The table lists the lattice parameter a and density of 8 crystals of space group R3, calculated with N12 in VASP 6.6.1.

| crystal | a (Å) | density (g/cm³) |
|---|---|---|
| TiZn2GeO6 | 5.029 | 5.916 |
| HfTiZn2O6 | 5.153 | 7.061 |
| TiZn2SnO6 | 5.168 | 6.148 |
| ZrTiZn2O6 | 5.169 | 5.638 |
| TiZn2PbO6 | 5.248 | 7.186 |
| Co3NiSi3Ge | 6.295 | 7.304 |
| Co3PdSi3Ge | 6.398 | 7.724 |
| Co3IrSi3Ge | 6.401 | 9.348 |

As a rule, though with exceptions, the crystals with a higher density also have a larger lattice parameter a. The tendency does not hold for HfTiZn2O6 and ZrTiZn2O6. Although HfTiZn2O6 has the higher density, 7.061 g/cm³ compared with 5.638 g/cm³, its lattice parameter a of 5.153 Å is smaller than the 5.169 Å of ZrTiZn2O6.

Some of these crystals exist only on paper, and calculations of this type do not tell whether all of them can be made.